Calculated band gaps of crystals that contain oxygen

Below are 12 crystals that contain oxygen with their band gaps. The values come from TPSS calculations run in VASP 6.6.1. The structures come from an earlier relaxation with PBEsol. The mean atomic mass is taken from the formula of each crystal. It is not a result of the calculations.

| crystal | structure | mean atomic mass (u) | band gap (eV) |
|---|---|---|---|
| Sr2HfNbO6 | P4/mmm | 54.26 | 0.00 |
| ZrHfSi2O8 | I-4m2 | 37.82 | 4.99 |
| Ba2ZrTiO6 | Fm-3m | 50.97 | 2.45 |
| ScBiO3 | R32 | 60.39 | 2.21 |
| AlGaO3 | R3m | 28.94 | 3.11 |
| LaAl2BiO6 | I-42m | 49.78 | 2.64 |
| BaNi2As2O8 | R-3 | 40.97 | 2.11 |
| MgPbO2 | Amm2 | 65.88 | 0.71 |
| Lu2AlFeO6 | I4/m | 52.88 | 0.00 |
| Hf2SiSnO8 | I-4m2 | 52.65 | 3.68 |
| HfO2 | P3_221 | 70.16 | 4.94 |
| Si2SnCO8 | Pm | 26.24 | 0.00 |

The mean atomic mass of Lu2AlFeO6 is 52.88 u, close to the 52.65 u of Hf2SiSnO8. The band gap, however, is 0.00 eV for Lu2AlFeO6 and 3.68 eV for Hf2SiSnO8. Sorted by mean atomic mass, the crystals show no orderly pattern in their band gaps. Splitting the table helps here. The 4 crystals that contain hafnium have a mean band gap of 3.40 eV, the others one of 1.65 eV.

Calculations of this kind do not show whether all of these crystals can be made. Some of them exist only on paper.